None of the numbers below were measured. The surface energy and work function of these 16 films that contain copper were calculated with PBE in VASP 6.6.1.

| crystal | crystal structure | film | surface energy (J/m²) | work function (eV) |
|---|---|---|---|---|
| TiCu(101) | P4/nmm | 16.6 Å | 2.1 | 4.287 |
| AlNiCu(010) | Imm2 | 5.0 Å | 1.8 | 4.415 |
| Ti2Al3Cu(010) | Cm | 3.8 Å | 1.8 | 3.967 |
| TiNiCu(110) | I4mm | 4.4 Å | 1.7 | 4.316 |
| CuAu2Pt3(100) | C2/m | 12.9 Å | 1.5 | 5.264 |
| NiCu3(110) | Pmmm | 8.3 Å | 1.4 | 4.853 |
| Al4NiCu2(11-20) | R3m | 4.1 Å | 1.2 | 4.207 |
| Al3Cu4AgPt2(010) | Cm | 8.4 Å | 1.1 | 4.590 |
| InCuO2(10-10) | R-3m | 3.9 Å | 1.1 | 5.560 |
| Ni3Cu2Sn2(001) | C2/m | 4.8 Å | 1.1 | 4.304 |
| CuAu(110) | P4/mmm | 8.2 Å | 1.1 | 4.885 |
| CuAsS(001) | Pnma | 8.2 Å | 0.9 | 4.893 |
| CuPd3Sn4(10-10) | P-3m1 | 3.6 Å | 0.8 | 4.415 |
| Al3Cu(111) | Cu3Au type | 6.8 Å | 0.8 | 4.116 |
| InCuAgPd(11-20) | P3m1 | 6.1 Å | 0.7 | 4.155 |
| InCu3O2(100) | P2 | 9.1 Å | 0.4 | 3.955 |

Sorting the crystals by work function does not bring any clear order to their surface energies. InCuO2(10-10) has the largest work function in the table, at 5.560 eV, and InCu3O2(100) the smallest, at 3.955 eV.